**Results for crystals of four elements: quasiparticle mass enhancement and Sommerfeld coefficient**

The table below gives the quasiparticle mass enhancement and Sommerfeld coefficient of 14 crystals of four elements, as calculated with PBEsol+DMFT in w2dynamics. All structures used here had first been relaxed with r2SCAN. DMFT describes the paramagnet at 600 K.

```
crystal            mass enhancement  Sommerfeld coefficient γ (mJ/(K²·mol of atoms))
Ba2TiTaO6 (Fm-3m)              1.61                                             1.17
ZrHf2VN4 (P3m1)                1.30                                             1.89
Sr2Ni2S5O (Amm2)               1.18                                             1.10
VWSiC (Pmm2)                   1.16                                             1.44
Al3NiIrRu (P3m1)               1.15                                             1.36
TiNiSiGe (Pmn2_1)              1.14                                             0.68
HfTaV2Ge2 (P4mm)               1.13                                             1.11
TiPtSiGe (Pmn2_1)              1.12                                             1.20
TiNbAlC (P-3m1)                1.09                                             0.72
Ti2TaWSi4 (Pmm2)               1.08                                             1.21
TaMoSi2Ge2 (Amm2)              1.05                                             0.69
TaNbCN (Pmm2)                  1.05                                             1.32
ZrTiWSi6 (P2)                  1.04                                             0.62
ZrTa2NbSi2 (Fmm2)              1.03                                             1.59
```

In this table, the quasiparticle mass enhancement does not follow the Sommerfeld coefficient in any clear way. The quasiparticle mass enhancement is largest for Ba2TiTaO6 (1.61) and smallest for ZrTa2NbSi2 (1.03).